Computed work function, density of states near the Fermi level, surface energy and mean nearest-neighbour distance of films with (100) faces

For 11 films with (100) faces, the table gives the work function, density of states near the Fermi level, surface energy and mean nearest-neighbour distance that the unnamed code yields at the r2SCAN level.

| crystal | crystal structure | film | work function (eV) | DOS within 0.2 eV of the Fermi level (states/eV per atom) | surface energy (J/m²) | mean nearest-neighbour distance (Å) |
|---|---|---|---|---|---|---|
| Zr2N(100) | rutile | 10.7 Å | 3.38 | 0.77 | 2.53 | 2.2285 |
| Ti2N(100) | rutile | 19.8 Å | 3.46 | 0.63 | 3.04 | 2.0568 |
| Nb8Au(100) | I4/mmm | 14.5 Å | 3.78 | 1.06 | 2.91 | 2.7864 |
| Hf2In5(100) | P4/mbm | 10.2 Å | 3.83 | 0.65 | 1.24 | 2.9663 |
| AlCoAg(100) | I4mm | 5.8 Å | 4.10 | 0.90 | 1.85 | 2.4412 |
| CaCo2Si2(100) | I4/mmm | 7.7 Å | 4.10 | 0.58 | 1.98 | 2.3690 |
| Ti2Si3Ge(100) | C2 | 8.5 Å | 4.24 | 0.42 | 1.77 | 2.5264 |
| Ni2B(100) | I4/mcm | 7.5 Å | 4.38 | 0.64 | 2.95 | 2.0014 |
| PtRu3(100) | Imm2 | 5.4 Å | 4.78 | 1.41 | 3.01 | 2.5122 |
| PaSb2(100) | P4/nmm | 4.3 Å | 4.94 | 1.00 | 0.89 | 3.0448 |
| TiAu4(100) | I4/m | 6.5 Å | 5.04 | 0.68 | 1.64 | 2.7462 |

Where the surface energy is higher, the mean nearest-neighbour distance is usually smaller. An exception is Nb8Au(100), whose surface energy of 2.91 J/m² is higher than that of AlCoAg(100) (1.85 J/m²), while its mean nearest-neighbour distance, 2.7864 Å, is larger than that of AlCoAg(100), 2.4412 Å. The mean nearest-neighbour distance ranges from 2.0014 Å for Ni2B(100) to 3.0448 Å for PaSb2(100).